## Net spin moments per atom of crystals of space group Fd-3m

The table below gives the net spin moments per atom of 11 crystals of space group Fd-3m, calculated with r2SCAN in VASP 6.6.1. The crystal structures were relaxed beforehand with PBE+U, a different method from the one used for the values here. The column for mean atomic mass follows from each formula alone and is independent of the calculations.

| crystal | mean atomic mass (u) | net moment per atom (μB) |
|---|---|---|
| LiFeO2 | 23.7 | 1.250 |
| Sc2Mn2O7 | 28.3 | 0.545 |
| Mn2Ni2OF6 | 32.5 | 0.000 |
| Mn2Cu2OF6 | 33.4 | 0.996 |
| Cr2Rh2O7 | 38.3 | 0.363 |
| Mn2Ru2O7 | 38.5 | 1.258 |
| CsMn2F6 | 39.6 | 1.000 |
| Mn2Ag2OF6 | 41.4 | 0.837 |
| Mn2Sb2O7 | 42.3 | 0.000 |
| Co2Os2O7 | 55.5 | 0.277 |
| Mn2Au2OF6 | 57.6 | 0.727 |

There is no evident trend linking the net spin moment per atom to the mean atomic mass across these entries. The net spin moment per atom decreases steadily through the series Mn2Cu2OF6 0.996 μB, Mn2Ag2OF6 0.837 μB, Mn2Au2OF6 0.727 μB, which differs only in one element taken from successive rows of the same group.